For 17 crystals that contain chlorine, the Poisson's ratio and mean nearest-neighbour distance were calculated with PBEsol using GPAW 26.7.0, and the results are given below.

```
crystal,Poisson's ratio,mean nearest-neighbour distance (Å)
CsCl (rock salt),0.306,3.4457
Ba2AsCl (R-3m),0.257,3.2454
BaCl2 (fluorite),0.330,3.1372
KCl (rock salt),0.276,3.1149
KPbCl3 (cubic perovskite),0.344,3.0228
KNaCl2 (P4/mmm),0.271,2.9796
Ca3SbCl3 (Pm-3m),0.237,2.9426
Cs2Cd2Br5Cl (I4/mmm),0.301,2.9157
CsCdCl3 (cubic perovskite),0.303,2.8131
Cs2SnCl6 (Fm-3m),0.268,2.7166
Rb2SnCl6 (Fm-3m),0.272,2.6914
Cs2WCl6 (Fm-3m),0.281,2.6338
BaPCl (Cc),0.349,2.5562
CsTiTlCl6 (P3m1),0.275,2.5517
CsNaGeCl6 (F-43m),0.296,2.5032
HfTiCl6 (Fm-3m),0.264,2.4341
Cu4Br3Cl (P-43m),0.403,2.3487
```

The highest Poisson's ratio belongs to Cu4Br3Cl, at 0.403, while Ca3SbCl3 has the lowest, at 0.237. No clear connection between the Poisson's ratio and the mean nearest-neighbour distance can be seen in this table.